**Crystals that contain selenium: band gaps**

The table lists the band gaps of 11 crystals that contain selenium, calculated with HSE06@PBE in GPAW 26.7.0. The crystal structures come from an earlier relaxation with PBE. The formula alone sets the mean atomic mass, so this column is not a calculated result.

\begin{tabular}{lrrr}
\hline
crystal & structure & band gap (eV) & mean atomic mass (u) \\
\hline
Ge3SnTe2SeS & Pm & 1.0 & 87.9 \\
Mg3Hg3Se5S & Cm & 1.1 & 91.8 \\
CdSe & zinc blende & 1.3 & 95.7 \\
ZnCd4Se5 & Imm2 & 1.4 & 91.0 \\
Cd3Se2S & Imm2 & 1.4 & 87.9 \\
Mg2ZnCdTe2Se2 & Cmm2 & 2.0 & 79.9 \\
Na3PSe4 & I-43m & 2.1 & 52.0 \\
Rb8Se3S & Pm-3m & 2.6 & 79.4 \\
LuYSe2F2 & R-3m & 2.8 & 76.6 \\
MgZn3SeS3 & Amm2 & 2.9 & 49.4 \\
SiSe2 & I-42d & 3.3 & 62.0 \\
\hline
\end{tabular}

SiSe2 tops the table in band gap with 3.3 eV. Ge3SnTe2SeS sits at the bottom with 1.0 eV. Crystals with a larger band gap mostly have a lower mean atomic mass. CdSe and Ge3SnTe2SeS go the other way. CdSe has the larger band gap, 1.3 eV against 1.0 eV, and still its mean atomic mass is higher, 95.7 u against 87.9 u. For the 4 crystals that contain cadmium, the band gap averages 1.5 eV. The rest average 2.3 eV.